**A comparison of Young's modulus and Debye temperature across crystals of space group P4/mmm**

This section turns to 13 crystals of space group P4/mmm, whose Young's modulus and Debye temperature were computed with PET-OMat-S as implemented in UPET 0.3.1 and are listed in the table that follows.

\begin{tabular}{lrr}
\hline
crystal & Young's modulus (GPa) & elastic Debye temperature (K) \\
\hline
FeRuSi4 & 239 & 576.5 \\
Sr3HfMn2O9 & 225 & 550.6 \\
Al4Co4NiRu & 240 & 532.5 \\
MnFe2Co & 223 & 475.0 \\
NbMoGe4 & 253 & 465.5 \\
TaRuC2 & 270 & 440.3 \\
MnFeNi4Pd2 & 211 & 424.4 \\
SrGaNO2 & 101 & 380.0 \\
Fe5Pd4Pt & 198 & 370.2 \\
LaGa5Fe & 122 & 335.0 \\
Ga2PtRu & 162 & 301.2 \\
MgTaPt2 & 205 & 300.4 \\
MnFeW2 & 157 & 277.1 \\
\hline
\end{tabular}

Looking across the table, the Debye temperature is mostly higher where the Young's modulus is higher, even if this does not hold for every pair of crystals. An exception can be seen in TaRuC2 compared with Sr3HfMn2O9, since TaRuC2 has a higher Young's modulus (270 GPa as opposed to 225 GPa) but a lower Debye temperature (440.3 K as opposed to 550.6 K). A further exception is found for MgTaPt2 and SrGaNO2. Of the two, MgTaPt2 has the higher Young's modulus (205 GPa against 101 GPa), yet its Debye temperature of 300.4 K is lower than the 380.0 K of SrGaNO2.